### Calculated maximum atomic spin moment and change in volume per atom of point defects in crystals that contain cobalt

We calculate the maximum atomic spin moment and change in volume per atom of 13 point defects in crystals that contain cobalt with r2SCAN, using VASP 6.6.1, and collect the values in the table below.

| crystal | crystal structure | defect | max. spin moment of an atom (μB) | change in volume (%) |
|---|---|---|---|---|
| CoSb3 | Im-3 | Pt-doped, cell of 32 atoms | 0.25 | 2.130 |
| BeCo | CsCl type | As-doped, cell of 32 atoms | 0.55 | 2.401 |
| Zr4Co7Si6 | Im-3m | W-doped, cell of 34 atoms | 0.67 | -1.210 |
| Al3CoCuIr | P4mm | Ga-doped, cell of 24 atoms | 0.75 | 0.187 |
| Al2CoRh | P4/mmm | 25% Pd | 0.78 | 1.074 |
| Co3Si | P6_3/mmc | Al-doped, cell of 24 atoms | 1.41 | 5.297 |
| Co3Pb2S2 | R-3m | 25% Al | 1.48 | -5.840 |
| Y2CoRu3 | R-3m | 25% Hf | 1.56 | -2.553 |
| Co3Ni3Pt2 | P4mm | 16.7% Zn | 2.06 | 1.200 |
| Co | P6_3/mmc | 25% Fe | 2.76 | 2.996 |
| CrCo2Si | Heusler | Fe-doped, cell of 32 atoms | 2.92 | 0.055 |
| MnGaCo2 | Heusler | Cu-doped, cell of 32 atoms | 3.19 | 0.998 |
| MnCo2Ge | Heusler | Re-doped, cell of 32 atoms | 3.34 | 1.540 |

Sorting by change in volume per atom leaves the maximum atomic spin moment without a recognizable pattern. Al-doped Co3Si has the largest change in volume per atom in the table, at 5.297 %, and Co3Pb2S2 with 25% Al the smallest, at -5.840 %.